Crystals that contain silicon: transverse speed of sound, Poisson's ratio, elastic constant C11 and volume per atom

This entry collects 11 crystals that contain silicon. For each one, the transverse speed of sound, Poisson's ratio, elastic constant C11 and volume per atom were calculated with PET-OMat-S, and the runs were done in UPET.

\begin{tabular}{lrrrrr}
\hline
crystal & structure & transverse speed of sound (km/s) & Poisson's ratio & C11 (GPa) & volume per atom (Å³) \\
\hline
Ta2V2Si4As3P & I4mm & 3.798 & 0.219 & 339 & 15.1 \\
Ta3Co2NiSi3 & P3m1 & 2.546 & 0.338 & 265 & 15.2 \\
Mn3Fe3Si2 & P-6m2 & 3.062 & 0.321 & 278 & 11.3 \\
RuMoSi & P-62m & 3.425 & 0.313 & 403 & 14.1 \\
TaNiSi & half-Heusler & 2.575 & 0.351 & 278 & 15.1 \\
HfWSiC & R3m & 1.775 & 0.408 & 260 & 14.3 \\
PdIrSi2 & P4/mmm & 1.117 & 0.464 & 217 & 13.9 \\
Ti3Pd3Si2Ge & P-62m & 2.916 & 0.327 & 226 & 15.4 \\
TaSiSn & P3\_212 & 2.685 & 0.276 & 209 & 17.9 \\
SiC2 & P3m1 & 7.878 & 0.180 & 500 & 9.0 \\
HfCo2Si & P4/mmm & 2.508 & 0.340 & 236 & 12.9 \\
\hline
\end{tabular}

There is a general tendency for a higher transverse speed of sound to go with a lower Poisson's ratio. Do not expect it to hold for every pair. There are exceptions, Mn3Fe3Si2 among them. Its transverse speed of sound (3.062 km/s) is higher than that of TaSiSn (2.685 km/s), while its Poisson's ratio (0.321) is higher than that of TaSiSn (0.276).

Not every crystal here has been made, and these calculations cannot tell which ones can be. Some exist only on paper.